Calculated minimum direct gap and ionisation energy of sheets that contain lead

For 6 sheets that contain lead, we collect here the minimum direct gap and ionisation energy as calculated with LDA using GPAW 26.7.0. All calculations start from structures that had already been relaxed with r2SCAN+D3(BJ).

\begin{tabular}{lrrr}
\hline
crystal & form & minimum direct gap (eV) & ionisation energy (eV) \\
\hline
PbO & 3 layers & 2.4 & 5.049 \\
SnPbI6 & 2 layers & 0.8 & 6.330 \\
ZrPbBr6 & single layer & 2.6 & 7.156 \\
PbF4 & single layer & 3.0 & 10.798 \\
HgPbTe2 & parallel, Te over Hg & 0.4 & 5.404 \\
PbI2 & 3 layers & 2.2 & 6.462 \\
\hline
\end{tabular}

Broadly, crystals with a larger minimum direct gap also tend to have a higher ionisation energy. Still, there are departures from the trend, such as PbO and SnPbI6. Here PbO has the larger minimum direct gap, at 2.4 eV against 0.8 eV, while its ionisation energy is lower, at 5.049 eV against 6.330 eV. Among these crystals, PbF4 has the highest ionisation energy at 10.798 eV, while PbO has the lowest at 5.049 eV.